# Maximum zone-centre phonon frequency without LO shift and transverse speed of sound of crystals of space group Pmmm

For 10 crystals of space group Pmmm, the maximum zone-centre phonon frequency without LO shift and transverse speed of sound below were calculated with SevenNet-0 in SevenNet.

```
crystal	max. phonon at Γ, no LO shift (cm⁻¹)	transverse speed of sound (km/s)
Ti2NClF2	506.4	3.8
NiPt3S4	411.9	1.6
FeCoPdIr	191.8	2.0
CoNiW2	231.8	1.5
Si2GeSnO8	904.1	4.8
HfTi2NbO8	687.3	3.7
AlCoRh	395.7	2.3
CdPb3S4	252.0	1.8
FeCoPt2	173.9	2.1
ZrNbO4	626.7	3.3
```

The transverse speed of sound tends to be higher where the maximum zone-centre phonon frequency without LO shift is higher. Compare NiPt3S4 and FeCoPt2: the maximum zone-centre phonon frequency without LO shift is 411.9 cm⁻¹ against 173.9 cm⁻¹, the transverse speed of sound 1.6 km/s against 2.1 km/s, so NiPt3S4 combines a higher maximum zone-centre phonon frequency without LO shift with a transverse speed of sound that is lower. Mean transverse speed of sound: 3.9 km/s for the 3 crystals that contain oxygen, 2.2 km/s for the rest.